# The maximum shift of a host atom, defect formation energy and outward shift of the neighbours of point defects in crystals that contain antimony, as calculated

For 8 point defects in crystals that contain antimony, I calculated the maximum shift of a host atom, defect formation energy and outward shift of the neighbours with PBE in the unnamed plane-wave code, and the results are in the table below.

```
crystal	crystal structure	defect	max. shift of a host atom (Å)	defect formation energy (eV)	mean outward shift of neighbours (Å)
InSb	wurtzite	Sb vacancy, cell of 35 atoms	0.68	2.018	-0.059
EuOs4Sb12	Im-3	Os-on-Sb antisite, cell of 34 atoms	0.38	1.851	-0.254
TaNb3Sb4	Pmm2	Sb-on-Ta antisite, cell of 32 atoms	0.19	2.367	0.104
Al2Ga2InSb5	R3m	In-on-Al antisite (site 1 of 2), cell of 30 atoms	0.13	0.142	0.128
AlGa2In5Sb8	Amm2	Ga-on-Sb antisite (next to 2 Ga and 2 In), cell of 32 atoms	0.21	1.161	-0.169
GaIn2SbAs2	P3m1	Ga-on-Sb antisite (next to 3 Ga and 1 In), cell of 36 atoms	0.23	1.065	-0.172
Ta3Mn3Sb2	Pmm2	Ta-on-Sb antisite (site 1 of 2), cell of 32 atoms	0.15	0.082	-0.054
Ga2SbAs	P-4m2	Ga vacancy, cell of 31 atoms	0.47	2.261	-0.300
```

On the whole, the outward shift of the neighbours falls as the maximum shift of a host atom rises in this table. The Sb vacancy in InSb and the Os-on-Sb antisite in EuOs4Sb12 go the other way. The maximum shift of a host atom is 0.68 Å for the Sb vacancy in InSb and 0.38 Å for the Os-on-Sb antisite in EuOs4Sb12, so larger for the Sb vacancy in InSb, but the outward shift of the neighbours of the Sb vacancy in InSb is larger, -0.059 Å against -0.254 Å. In terms of outward shift of the neighbours, the range runs from -0.300 Å for the Ga vacancy in Ga2SbAs up to 0.128 Å for the In-on-Al antisite in Al2Ga2InSb5.